**Minimum direct gap, effective electron mass and maximum zone-centre phonon frequency without LO shift of crystals that contain zinc**

For 7 crystals that contain zinc we calculated the minimum direct gap, effective electron mass and maximum zone-centre phonon frequency without LO shift with PBEsol+D3 in SIESTA, and the results are gathered in the table below.

| crystal | structure | minimum direct gap (eV) | electron mass (mₑ) | max. phonon at Γ, no LO shift (cm⁻¹) |
|---|---|---|---|---|
| Zn2HgTe2Se | I-4m2 | 0.369 | 0.04 | 212.9 |
| Zn2TeSe | P3m1 | 0.606 | 0.10 | 234.7 |
| Zn3Te2Se | P3m1 | 0.708 | 0.09 | 240.3 |
| ZnGeBr6 | R3 | 1.293 | 0.45 | 242.2 |
| MgZnSe2 | R3m | 1.806 | 0.13 | 314.1 |
| MgZnO2 | P3m1 | 1.858 | 0.24 | 564.4 |
| Ca2ZnCl2O2 | I4/mmm | 3.309 | 0.74 | 630.0 |

The crystals follow one and the same order whether they are sorted by maximum zone-centre phonon frequency without LO shift or by minimum direct gap. Splitting the table helps here: the 3 crystals that contain tellurium reach a mean minimum direct gap of 0.561 eV, and the remaining ones 2.067 eV.